# Calculated longitudinal speed of sound, mean nearest-neighbour distance and Debye temperature of crystals that contain molybdenum

In this section I turn to 13 crystals that contain molybdenum. Their longitudinal speed of sound, mean nearest-neighbour distance and Debye temperature, as listed below, come from calculations with PET-MAD-S 1.6 that I carried out in UPET 0.3.1.

| crystal | longitudinal speed of sound (km/s) | mean nearest-neighbour distance (Å) | elastic Debye temperature (K) |
|---|---|---|---|
| Zr2MoCN2 (P3m1) | 7.35 | 2.21 | 586.5 |
| Nb4WMo3 (I4/mmm) | 4.70 | 2.79 | 311.4 |
| NbMoCN (P3m1) | 7.44 | 2.19 | 639.4 |
| NbW2MoSi8 (P2/m) | 7.14 | 2.60 | 623.1 |
| W3MoSi8 (P2/m) | 6.91 | 2.59 | 606.1 |
| TaMoC2 (P4/mmm) | 6.18 | 2.20 | 486.8 |
| TaWMo4 (Cmmm) | 4.95 | 2.73 | 361.2 |
| Nb3Mo (Fm-3m) | 4.32 | 2.83 | 236.9 |
| W4Mo3 (Fmm2) | 4.87 | 2.74 | 359.8 |
| WMoN2 (P6_3/mmc) | 6.43 | 2.16 | 560.2 |
| W3MoSi7Ge (Cm) | 6.72 | 2.59 | 586.0 |
| TiMoN2 (Pnnm) | 8.02 | 2.15 | 715.0 |
| WMoSiC (Pmm2) | 6.18 | 2.29 | 439.4 |

No crystal in the table exceeds Nb3Mo in mean nearest-neighbour distance (2.83 Å), and none falls below TiMoN2 (2.15 Å). Looking down the table, I see that the crystals with a higher longitudinal speed of sound mostly show a smaller mean nearest-neighbour distance. Consider NbW2MoSi8 and TaMoC2. The longitudinal speed of sound is 7.14 km/s for NbW2MoSi8 and 6.18 km/s for TaMoC2, so NbW2MoSi8 has the higher longitudinal speed of sound. Its mean nearest-neighbour distance, however, is larger: 2.60 Å, as against 2.20 Å.